The substitution energy, maximum gap near the Fermi level and change in volume per atom of 8 point defects in crystals that contain silver were computed with r2SCAN. The unnamed code was used for all runs, and the table shows the results.

| crystal | crystal structure | defect | substitution energy (eV) | max. gap near the Fermi level (eV) | change in volume (%) |
|---|---|---|---|---|---|
| AgBC4N4 | P-43m | Ga-doped, cell of 40 atoms | 1.09 | 4.47 | 5.36 |
| ZnAg2SiS4 | Pc | Cl-doped, cell of 32 atoms | 1.70 | 1.82 | 2.15 |
| AlAgO2 | R-3m | Zn-doped, cell of 28 atoms | 5.65 | 1.94 | 1.32 |
| ZnAg2I4 | Pmn2_1 | Fe-doped, cell of 28 atoms | 1.14 | 0.93 | 0.17 |
| Ag5PS4Cl2 | Amm2 | Si-doped, cell of 48 atoms | -0.59 | 1.79 | 0.02 |
| Ga2Ag2TeSe3 | Fmm2 | Zn-doped, cell of 32 atoms | 0.15 | 0.21 | -0.50 |
| Ag3SbS3 | R3c | As-doped, cell of 42 atoms | 0.30 | 1.17 | -0.80 |
| Al2CuAgTe4 | I-4 | P-doped, cell of 32 atoms | 0.83 | 1.61 | -2.24 |

In general, a larger maximum gap near the Fermi level goes with a larger change in volume per atom. P-doped Al2CuAgTe4 and Fe-doped ZnAg2I4 break the tendency. With 1.61 eV, P-doped Al2CuAgTe4 has a larger maximum gap near the Fermi level than Fe-doped ZnAg2I4, which has 0.93 eV. Yet the change in volume per atom of P-doped Al2CuAgTe4, -2.24 %, is smaller than that of Fe-doped ZnAg2I4, 0.17 %. At the top of the range in maximum gap near the Fermi level is Ga-doped AgBC4N4, with 4.47 eV. At the bottom is Zn-doped Ga2Ag2TeSe3, with 0.21 eV. The defects carry no charge. Their energies refer to the pure elements as the source and sink of atoms.